Sheets that contain gallium and their band gap and ionisation energy

Listed below are 6 sheets that contain gallium together with their band gap and ionisation energy. These values were obtained from calculations with r2SCAN performed in GPAW. Before these calculations, the structures were relaxed with PBE+D3(BJ).

\begin{tabular}{lrrr}
\hline
crystal & form & band gap (eV) & ionisation energy (eV) \\
\hline
GaCuBr4 & single layer & 0.555 & 5.263 \\
GaTe & parallel, Te over Te & 1.389 & 5.282 \\
GaSe & parallel, Se over Ga & 1.995 & 5.747 \\
GaS & 4 layers & 2.017 & 5.956 \\
Ga2SeS & 2 layers & 2.180 & 5.865 \\
AlGaCl6 & 2 layers & 4.326 & 8.237 \\
\hline
\end{tabular}

Among these crystals, GaCuBr4 had the smallest band gap (0.555 eV) and AlGaCl6 the largest (4.326 eV). In most cases, a higher ionisation energy was accompanied by a larger band gap. This did not hold for GaS and Ga2SeS. The ionisation energy of GaS, 5.956 eV, exceeded that of Ga2SeS, 5.865 eV, but the band gap of GaS was smaller, at 2.017 eV against 2.180 eV.